Films that contain germanium: surface energy, density of states near the Fermi level and mean nearest-neighbour distance

The table below lists the surface energy, density of states near the Fermi level and mean nearest-neighbour distance of 7 films that contain germanium, all calculated with LDA in Quantum ESPRESSO 7.5.

```
crystal	crystal structure	film	surface energy (J/m²)	DOS within 0.2 eV of the Fermi level (states/eV per atom)	mean nearest-neighbour distance (Å)
MnCrGe2(110)	Heusler	4.1 Å	1.209	0.8	2.5285
MnGe(001)	P2_13	4.6 Å	1.835	0.7	2.3538
Pt2SiGe(100)	Pmn2_1	3.6 Å	1.228	0.5	2.4207
BaZrGe2(100)	Pmn2_1	7.8 Å	0.792	0.5	2.7446
LaAlGe(110)	I4_1md	7.6 Å	1.201	0.5	2.6622
CaZnBeGe2(100)	P4/nmm	4.0 Å	1.073	0.5	2.4444
Pd2Ge(10-10)	P-62m	11.5 Å	1.733	0.3	2.4599
```

The surface energies and mean nearest-neighbour distances broadly run against each other: where the surface energy is higher, the mean nearest-neighbour distance is mostly smaller. MnCrGe2(110) and CaZnBeGe2(100) run counter to this tendency. MnCrGe2(110) has the higher surface energy of the two, 1.209 J/m² against 1.073 J/m², but a larger mean nearest-neighbour distance, 2.5285 Å against 2.4444 Å.